## Band gap on the k-point mesh and net spin moment per atom for a set of crystals of space group Cc

For 7 crystals of space group Cc, the band gap on the k-point mesh and net spin moment per atom were calculated with r2SCAN using VASP. The values are given below. The crystal structures had been relaxed beforehand with PBE+U, a different method from the one used here. Gaps under 0.1 eV are given as zero. Whether each of these crystals can be made is not settled by calculations like these, and some exist only on paper.

| crystal | gap on the k-point mesh (eV) | net moment per atom (μB) |
|---|---|---|
| Nb2Cr2Co2O9 | 0.13 | 0.93 |
| Ba4MnNiO6 | 1.27 | 0.25 |
| ZnCrCd3O6 | 0.38 | 0.18 |
| SrCrGe3O9 | 0.50 | 0.14 |
| Na3MnAgO3 | 0.37 | 0.00 |
| Ba2VCrO5 | 0.40 | 0.00 |
| V3In2SnO8 | 0.00 | 0.00 |

Within this table, band gap on the k-point mesh cannot be predicted from net spin moment per atom in any evident way.